Calculated values of the electron affinity and minimum direct gap follow for 19 films with (11-20) faces. The method is PBEsol, and the program is SIESTA 5.4.2. The crystal structures had been relaxed with PBE beforehand.

| crystal | crystal structure | film | electron affinity (eV) | minimum direct gap (eV) |
|---|---|---|---|---|
| SrMg2N2(11-20) | P-3m1 | 7.3 Å | 2.2 | 0.667 |
| YAlO3(11-20) | R-3c | 8.0 Å | 2.5 | 3.881 |
| YAl3N4(11-20) | P3m1 | 4.9 Å | 2.6 | 1.625 |
| CaZn2Sb2(11-20) | P-3m1 | 4.5 Å | 3.1 | 1.712 |
| SiGe3(11-20) | R3m | 6.0 Å, H-capped | 3.2 | 1.555 |
| LaYSb2(11-20) | R-3m | 4.5 Å | 3.4 | 0.888 |
| SrCd2Sb2(11-20) | P-3m1 | 7.2 Å | 3.5 | 0.454 |
| MgTiO3(11-20) | R-3 | 5.1 Å | 3.5 | 3.146 |
| Al3Ga2As5(11-20) | R3m | 4.1 Å | 3.6 | 1.972 |
| CdS(11-20) | wurtzite | 4.2 Å | 3.7 | 2.577 |
| Zn4CdSeS4(11-20) | R3m | 5.9 Å | 3.7 | 2.419 |
| GaInP2(11-20) | P3m1 | 4.0 Å | 3.7 | 1.997 |
| CdHgAsI(11-20) | R3m | 6.9 Å | 3.8 | 1.592 |
| ZnSiN2(11-20) | P3m1 | 7.7 Å | 4.1 | 1.116 |
| BN(11-20) | wurtzite | 3.8 Å | 4.2 | 2.634 |
| ZnAlInO4(11-20) | R3m | 8.2 Å | 4.4 | 1.670 |
| Cs2PtI3Cl3(11-20) | R3m | 8.0 Å | 4.4 | 1.299 |
| AlGaO3(11-20) | R-3 | 7.4 Å | 4.9 | 2.126 |
| CsKPtBr3Cl3(11-20) | R3m | 11.2 Å | 5.0 | 1.500 |

Highest value of electron affinity: CsKPtBr3Cl3(11-20), 5.0 eV. Lowest value: SrMg2N2(11-20), 2.2 eV. For these crystals, the minimum direct gap gives no clear indication of the electron affinity.